The maximum atomic spin moment and gap between filled and empty levels of 10 point defects in crystals that contain sulfur are listed in the table below. All values were calculated at the HSE06@PBE level with GPAW. The structures used here were obtained from a preceding relaxation with PBEsol.

| crystal | crystal structure | defect | max. spin moment of an atom (μB) | gap between filled and empty levels (eV) |
|---|---|---|---|---|
| SrB4S7 | Pmn2_1 | 3.57% As | 0.28 | 1.5 |
| WMoS4 | – | 16.7% In, sheet | 0.38 | 0.9 |
| Al2H2SO3 | – | Al vacancy (4-fold site), sheet, cell of 31 atoms | 0.19 | 1.0 |
| InBiS3 | – | Ge-doped, sheet, cell of 35 atoms | 0.15 | 0.8 |
| CsHSO4 | P2_1/c | N-doped, cell of 28 atoms | 0.28 | 2.9 |
| Zr3HfS8 | P1 | F interstitial, cell of 25 atoms | 0.16 | 0.8 |
| LiHS | Pmc2_1 | H vacancy (site 2 of 2), cell of 23 atoms | 0.30 | 1.1 |
| SiSeS | P1 | 25% P | 0.26 | 1.3 |
| W2MoSe3S3 | – | Br-doped, sheet, cell of 27 atoms | 0.33 | 0.6 |
| LiAlS2 | R3m | Al vacancy, cell of 27 atoms | 0.26 | 1.5 |

For the crystals in the table, the gap between filled and empty levels gives no clear indication of the maximum atomic spin moment. Among the crystals considered, WMoS4 with 16.7% In has the largest maximum atomic spin moment, at 0.38 μB, while the smallest maximum atomic spin moment, 0.15 μB, is obtained for Ge-doped InBiS3.